### Table of effective hole mass and bulk modulus for crystals that contain oxygen

Calculated with PBE+D3 in CP2K, the effective hole mass and bulk modulus of 7 crystals that contain oxygen are collected in the table below.

```
crystal           hole mass (mₑ)  bulk modulus (GPa)
CaO (rock salt)             0.85              110.20
TeSO6 (R-3)                 2.76              115.31
SiGe2SnO8 (Pmmm)            1.63              202.99
BaO (rock salt)             1.03               71.07
LuBiO3 (P3m1)               0.46              129.37
SrO (rock salt)             0.83               88.22
LuGa3O6 (Cm)                0.94              141.42
```

There is no clear link between bulk modulus and effective hole mass among these crystals. Bulk modulus ranges from 71.07 GPa for BaO to 202.99 GPa for SiGe2SnO8. The series CaO 110.20 GPa, SrO 88.22 GPa, BaO 71.07 GPa changes one element down a group, and each step lowers the bulk modulus.